We ran PBE calculations in VASP 6.6.1 on 9 films with (010) faces, and what you see in the table are the resulting surface energy, ionisation energy and electron affinity.

```
crystal,crystal structure,film,surface energy (J/m²),ionisation energy (eV),electron affinity (eV)
LiNO2(010),Imm2,12.9 Å,0.231,7.05,5.155
SiGeO4(010),Cc,8.9 Å,1.494,6.86,5.514
VInO4(010),P2/c,17.2 Å,0.458,6.82,5.203
CdHg4TeSe4(010),Imm2,9.0 Å,0.132,5.25,4.680
Sb4Te3S3(010),C2/m,8.2 Å,0.123,5.15,3.876
Ge2TeS(010),Cm,4.0 Å,0.154,4.98,3.940
B2AsN(010),Cm,7.0 Å,-0.352,4.87,4.355
SbAsTe2S(010),C2/m,6.1 Å,0.280,4.75,4.617
Ge5Te4S(010),Cm,4.2 Å,0.165,4.74,3.973
```

- A crystal with a larger electron affinity here usually also has a higher surface energy, though it isn't a strict rule.
- Against the trend, CdHg4TeSe4(010) has a larger electron affinity than Ge5Te4S(010), 4.680 eV against 3.973 eV, and a surface energy that is lower, 0.132 J/m² against 0.165 J/m².
- Another case of the same kind is B2AsN(010) next to Ge2TeS(010). Here B2AsN(010) sits at 4.355 eV in electron affinity and Ge2TeS(010) at 3.940 eV, so B2AsN(010) is the one whose electron affinity is larger. Even so, B2AsN(010) has a surface energy of -0.352 J/m², which is lower than the 0.154 J/m² of Ge2TeS(010).
- The surface energy spans from -0.352 J/m² for B2AsN(010) up to 1.494 J/m² for SiGeO4(010).